Below are the density, minimum direct gap and mean nearest-neighbour distance of 13 crystals of space group Fm-3m. These were computed, not measured. We used PBEsol as run in GPAW 26.7.0. Unlike the other columns, the mean atomic mass was not computed. It was derived from the formula.

```
crystal     density (g/cm³)  mean atomic mass (u)  minimum direct gap (eV)  mean nearest-neighbour distance (Å)
Li6MgCl8               2.18                  23.3                    6.005                                 2.52
K2TiCl6                2.47                  37.6                    2.053                                 2.58
Na3YBr6                3.14                  63.7                    3.095                                 2.97
Cs2NaAlCl6             3.31                  52.8                    4.077                                 2.63
Cs3GaCl6               3.34                  68.1                    3.681                                 2.76
K2TlSbBr6              3.77                  88.4                    0.644                                 3.06
Rb2KBiF6               4.17                  53.3                    4.700                                 2.49
Cs2NaBiF6              5.31                  61.2                    5.115                                 2.46
Sr2ZnMoO6              5.83                  43.3                    2.273                                 2.10
K2TaSbO6               6.31                  47.7                    2.751                                 2.15
Sr2MgWO6               6.46                  47.9                    2.905                                 2.10
SnAsO3                 6.59                  48.3                    0.949                                 2.07
Ba2HfPbO6              8.38                  75.6                    2.406                                 2.26
```

The mean nearest-neighbour distance was largest for K2TlSbBr6 (3.06 Å) and smallest for SnAsO3 (2.07 Å). We saw a tendency in the table. Where the density was higher, the mean nearest-neighbour distance was mostly smaller. K2TlSbBr6 went against this. Its density was higher than that of Li6MgCl8 (3.77 g/cm³ against 2.18 g/cm³). Yet its mean nearest-neighbour distance was larger: 3.06 Å against 2.52 Å.